The table below lists the density of states near the Fermi level, density and band gap of 13 crystals of three elements. All values were calculated with optB88-vdW in CP2K 2026.2.

```
crystal           DOS within 0.2 eV of the Fermi level (states/eV per atom)  density (g/cm³)  band gap (eV)
Na6GeTe (P-6m2)                                                        0.25             2.40           0.00
TaPtSe4 (P2/m)                                                         0.56             8.10           0.00
NbPF (P-6m2)                                                           0.43             4.93           0.00
ZrWN2 (R-3m)                                                           0.49            11.39           0.00
ZrV2N3 (P-3m1)                                                         0.75             6.55           0.00
WMoC (R3m)                                                             0.52            12.92           0.00
TaMo3As4 (P-6m2)                                                       0.42             9.35           0.00
ZrTiSi2 (Pmmm)                                                         0.54             4.85           0.00
Zr2TiN3 (P-3m1)                                                        0.36             6.62           0.00
WMoC (I4_1md)                                                          0.41            12.98           0.00
VWS4 (Cm)                                                              0.48             5.67           0.00
Ti2AlCu (Cmmm)                                                         1.08             5.06           0.00
AlGaCo2 (P4/mmm)                                                       0.54             7.55           0.00
```

Of all the crystals listed, WMoC (I4_1md) has the highest density, at 12.98 g/cm³. The lowest value belongs to Na6GeTe, at 2.40 g/cm³. Knowing the density of states near the Fermi level of a crystal in this table tells you little about its density.